**Formation energy and volume per atom of crystals that contain carbon**

Here we have 10 crystals that contain carbon, and the table gives their formation energy and volume per atom as we calculate them with rev-vdW-DF2 in VASP. These calculations do not tell us whether all of these crystals can be made, and some of them exist only on paper.

| crystal | structure | formation energy (eV/atom) | volume per atom (Å³) |
|---|---|---|---|
| CO | rock salt | 2.12 | 7.8 |
| Si5GeC4 | P3m1 | -0.03 | 12.6 |
| TaSiC2 | R3m | 0.36 | 12.7 |
| Si4GeSnC4 | P3m1 | -0.07 | 13.4 |
| SiGe8C7 | P3m1 | 0.75 | 13.8 |
| CO2 | R-3c | -1.37 | 14.2 |
| GeSn3C2 | P3m1 | 0.73 | 20.0 |
| Ge2Sn2Pb3C3 | P3m1 | 0.95 | 22.6 |
| Sn2Te2C | I4/mmm | 0.58 | 23.2 |
| GeAs2Te5C | P3m1 | 0.44 | 25.0 |

Sorting by volume per atom doesn't sort the crystals by formation energy in any clear way. If we scan the formation energy column, CO comes out on top and CO2 ends up at the bottom.